## Computed values of Poisson's ratio and elastic constant C11 across crystals that contain germanium

Calculations with r2SCAN in the unnamed plane-wave code were carried out for 8 crystals that contain germanium. The table gives the resulting Poisson's ratio and elastic constant C11. The mean atomic mass listed in the table is not a result of the calculations but follows directly from the chemical formula.

```
crystal   structure  Poisson's ratio  C11 (GPa)  mean atomic mass (u)
GePb       wurtzite           0.2662      76.09                139.91
IrWGe2      Heusler           0.3795     384.42                130.33
Ta4GeC3       P-43m           0.4312     262.76                104.06
GeTe            R3m           0.1974      92.05                100.11
SiGe4Sn3      P-43m           0.2225      99.20                 84.34
Mn3CdGe2     P6/mmm           0.2493     110.53                 70.41
Co4SiGe3         R3           0.2851     323.65                 60.21
Sc2Ge      P6_3/mmc           0.3216     130.92                 54.18
```

At the two ends of the range in Poisson's ratio are GeTe, with 0.1974, and Ta4GeC3, with 0.4312. In general, the Poisson's ratio is higher where the elastic constant C11 is higher, with some exceptions. One departure from the trend concerns SiGe4Sn3 and GePb. With an elastic constant C11 of 99.20 GPa, SiGe4Sn3 lies above GePb at 76.09 GPa, but its Poisson's ratio, 0.2225, is lower than that of GePb, 0.2662.